Change in volume per atom and distance to the site's neighbours of rhenium-doped crystals

Using the unnamed code at the r2SCAN level, we have calculated the change in volume per atom and distance to the site's neighbours of 11 rhenium-doped crystals, and the table below sets them side by side.

```
crystal	crystal structure	defect	change in volume (%)	mean distance to neighbours (Å)
TaNO	C2/m	Re-doped, cell of 36 atoms	-0.24	2.0176
CdS	zinc blende	Re-doped, cell of 32 atoms	-0.71	2.2857
Ta	bcc	Re-doped, cell of 32 atoms	-0.71	2.7889
AlRu	CsCl type	Re-doped, cell of 32 atoms	0.57	2.5703
SiC	zinc blende	Re-doped, cell of 54 atoms	1.09	1.9945
ZrO2	P4_2/nmc	Re-doped, cell of 48 atoms	-1.00	1.9848
MnCo2Ge	Heusler	Re-doped, cell of 32 atoms	1.56	2.4722
CoPtO2	R-3m	Re-doped, cell of 28 atoms	0.21	1.9850
Ag	fcc	Re-doped, cell of 27 atoms	-0.27	2.8839
Cu2ZnSnS4	I-4	Re-doped, cell of 32 atoms	2.54	2.2321
SnS2	Fd-3m	Re-doped, cell of 24 atoms	-1.07	2.4289
```

In the table, Re-doped Ag has the largest distance to the site's neighbours and Re-doped ZrO2 the smallest, with values of 2.8839 Å and 1.9848 Å respectively. In this table, the distance to the site's neighbours and the change in volume per atom show no clear relation to each other.